### Data on films that contain cobalt: mean nearest-neighbour distance and density of states near the Fermi level

This table collects the calculated mean nearest-neighbour distance and density of states near the Fermi level of 11 films that contain cobalt. All values come from PBEsol calculations carried out in VASP 6.6.1.

```json
[
  {"crystal": "MnGaCo2(110)", "crystal structure": "Heusler", "film": "8.0 Å", "mean nearest-neighbour distance (Å)": 2.3925, "DOS within 0.2 eV of the Fermi level (states/eV per atom)": 1.0},
  {"crystal": "Al2CoNi(010)", "crystal structure": "Pmc2_1", "film": "9.8 Å", "mean nearest-neighbour distance (Å)": 2.3190, "DOS within 0.2 eV of the Fermi level (states/eV per atom)": 0.5},
  {"crystal": "Co3Pd2(001)", "crystal structure": "C2/m", "film": "8.2 Å", "mean nearest-neighbour distance (Å)": 2.4415, "DOS within 0.2 eV of the Fermi level (states/eV per atom)": 1.2},
  {"crystal": "Al4CoRu(11-20)", "crystal structure": "R-3m", "film": "8.1 Å", "mean nearest-neighbour distance (Å)": 2.4082, "DOS within 0.2 eV of the Fermi level (states/eV per atom)": 0.6},
  {"crystal": "CaCo2AsP(101)", "crystal structure": "–", "film": "7 Å, P at the surface", "mean nearest-neighbour distance (Å)": 2.3184, "DOS within 0.2 eV of the Fermi level (states/eV per atom)": 0.6},
  {"crystal": "CoNiB2(100)", "crystal structure": "P2_1/m", "film": "11.1 Å", "mean nearest-neighbour distance (Å)": 1.9182, "DOS within 0.2 eV of the Fermi level (states/eV per atom)": 0.6},
  {"crystal": "Co2Pd(001)", "crystal structure": "Immm", "film": "15.8 Å", "mean nearest-neighbour distance (Å)": 2.4735, "DOS within 0.2 eV of the Fermi level (states/eV per atom)": 1.1},
  {"crystal": "LiCoAs(001)", "crystal structure": "P4/nmm", "film": "18.2 Å", "mean nearest-neighbour distance (Å)": 2.4331, "DOS within 0.2 eV of the Fermi level (states/eV per atom)": 0.8},
  {"crystal": "CoNiGe2(010)", "crystal structure": "Pmn2_1", "film": "15.9 Å", "mean nearest-neighbour distance (Å)": 2.3257, "DOS within 0.2 eV of the Fermi level (states/eV per atom)": 0.7},
  {"crystal": "Al4FeCo(001)", "crystal structure": "–", "film": "13 Å, Fe at the surface", "mean nearest-neighbour distance (Å)": 2.4557, "DOS within 0.2 eV of the Fermi level (states/eV per atom)": 0.7},
  {"crystal": "Fe3Co(010)", "crystal structure": "Immm", "film": "4.0 Å", "mean nearest-neighbour distance (Å)": 2.3584, "DOS within 0.2 eV of the Fermi level (states/eV per atom)": 1.0}
]
```

The densities of states near the Fermi level and mean nearest-neighbour distances broadly rise together: crystals with a higher density of states near the Fermi level mostly show a larger mean nearest-neighbour distance. MnGaCo2(110) is an exception: its density of states near the Fermi level is higher than that of Al4FeCo(001) (1.0 states/eV per atom against 0.7 states/eV per atom), yet its mean nearest-neighbour distance is smaller (2.3925 Å against 2.4557 Å). For the 3 crystals that contain nickel, the density of states near the Fermi level averages 0.6 states/eV per atom. The remaining entries average 0.9 states/eV per atom.